Calculated minimum optical phonon frequency and mean nearest-neighbour distance of crystals that contain tin

The minimum optical phonon frequency and mean nearest-neighbour distance of 19 crystals that contain tin were computed with PET-OMat-S. UPET 0.3.1 was used for all runs, and the table shows the results.

| crystal | min. optical phonon at Γ (cm⁻¹) | mean nearest-neighbour distance (Å) |
|---|---|---|
| Mg4HfSi2SnN8 (P1) | 118.21 | 1.879 |
| Cu2ZnSnS4 (I-4) | 72.35 | 2.340 |
| SrSnO3 (Imma) | 68.12 | 2.173 |
| CaLiSn (P-6m2) | 60.65 | 2.999 |
| La2Sn (P6_3/mmc) | 59.34 | 3.335 |
| Si3Ge4Sn (Pmm2) | 58.41 | 2.451 |
| MgSn3O4 (Amm2) | 54.98 | 2.114 |
| Na2MgSn (P6_3/mmc) | 47.22 | 3.128 |
| CuPdSnBi (Pmm2) | 39.20 | 2.710 |
| HfSn3S8 (R-3m) | 37.40 | 2.584 |
| HfSnS4 (Imma) | 37.16 | 2.567 |
| Sn5Bi (R-3m) | 36.84 | 3.140 |
| InCuAgSn (Pm) | 35.66 | 2.710 |
| AgPd3Sn (R3m) | 33.84 | 2.771 |
| AgSnN (P6_3mc) | -51.36 | 2.373 |
| NbSiSnC (Cm) | -77.80 | 2.183 |
| LaOs3Sn2 (P6/mmm) | -87.85 | 2.816 |
| Al2NiAgSn2 (P-6m2) | -122.14 | 2.660 |
| Sr2HfSnO6 (Fm-3m) | -154.52 | 2.232 |

No clear link between the minimum optical phonon frequency and the mean nearest-neighbour distance appears in these results. Negative entries in the phonon table mark imaginary frequencies. Where one appears, the structure is not stable in this form.